Data on crystals that contain germanium: volume per atom, bulk modulus, shear modulus and density

For each of 11 crystals that contain germanium, the table gives the volume per atom, bulk modulus, shear modulus and density as calculated with SevenNet-l3i5 in SevenNet 0.13.0.

| crystal | structure | volume per atom (Å³) | bulk modulus (GPa) | shear modulus (GPa) | density (g/cm³) |
|---|---|---|---|---|---|
| HfGeO4 | Cmmm | 11.227 | 210.30 | 107.52 | 7.77 |
| LiTaGeO5 | Pnma | 12.623 | 102.08 | 48.66 | 5.60 |
| BaGeO3 | cubic perovskite | 12.684 | 140.97 | 100.47 | 6.75 |
| Co2NiIrGe2 | P-4m2 | 13.212 | 171.88 | 28.70 | 10.77 |
| Ru4Si3Ge | P2_1 | 13.725 | 145.42 | 56.19 | 8.49 |
| GeO2 | P3_221 | 14.408 | 38.85 | 25.93 | 4.02 |
| SrZrCo4Ge4 | C2/m | 15.914 | 121.73 | 43.24 | 7.36 |
| MgAu4Ge | P-6m2 | 18.177 | 99.16 | 5.13 | 13.47 |
| Ge2SeS | R-3m | 21.575 | 54.61 | 31.63 | 4.93 |
| Si7Ge3Sn2 | Cm | 23.425 | 63.69 | 32.70 | 3.85 |
| Si7Ge3Pb2 | Cm | 23.952 | 56.31 | 19.68 | 4.79 |

The densities and bulk moduli broadly rise together: crystals with a higher density mostly show a higher bulk modulus. MgAu4Ge is an exception: its density is higher than that of HfGeO4 (13.47 g/cm³ against 7.77 g/cm³), yet its bulk modulus is lower (99.16 GPa against 210.30 GPa). At 13.47 g/cm³, the density of MgAu4Ge is the highest in the table. The density of Si7Ge3Sn2, at 3.85 g/cm³, is the lowest.